Films with (001) faces and their minimum direct gap, electron affinity and ionisation energy

We consider 10 films with (001) faces. Their minimum direct gap, electron affinity and ionisation energy were calculated with VASP at the rev-vdW-DF2 level and are listed below. Before the present calculations, all structures were relaxed with PBEsol.

| crystal | crystal structure | film | minimum direct gap (eV) | electron affinity (eV) | ionisation energy (eV) |
|---|---|---|---|---|---|
| WPbO4(001) | I4_1/a | 6.0 Å | 3.6 | 3.95 | 7.43 |
| HfTiO4(001) | C2/m | 14.5 Å | 3.3 | 4.18 | 7.10 |
| AgF(001) | rock salt | 4.9 Å | 1.3 | 5.82 | 6.05 |
| Rb2CaH3Br(001) | – | 15 Å, Br at the surface | 3.8 | 2.43 | 6.01 |
| CdAs(001) | Pbca | 8.0 Å | 0.7 | 4.09 | 4.81 |
| PbTe(001) | rock salt | 16.1 Å | 0.8 | 3.93 | 4.71 |
| Rb2CaH4(001) | – | 15 Å, H at the surface | 3.1 | 1.23 | 4.20 |
| SrCaPdO3(001) | – | 13 Å, Ca at the surface | 0.5 | 3.40 | 3.89 |
| NaMgAs(001) | P4/nmm | 14.2 Å | 1.0 | 2.27 | 3.23 |
| Sr2PdO3(001) | – | 13 Å, Sr at the surface | 0.5 | 2.80 | 3.13 |

On the whole, the crystals with the higher ionisation energy are also those with the larger electron affinity. Not every pair follows this pattern. For Rb2CaH4(001) the ionisation energy is 4.20 eV and for Sr2PdO3(001) it is 3.13 eV, so Rb2CaH4(001) has the higher ionisation energy, yet the electron affinity of Rb2CaH4(001), 1.23 eV, is smaller than the 2.80 eV of Sr2PdO3(001). Likewise, WPbO4(001) has a higher ionisation energy than AgF(001), 7.43 eV as opposed to 6.05 eV, but its electron affinity of 3.95 eV is smaller than that of AgF(001), which is 5.82 eV. Although the ionisation energy is almost equal for AgF(001) (6.05 eV) and Rb2CaH3Br(001) (6.01 eV), the electron affinity differs markedly, at 5.82 eV against 2.43 eV.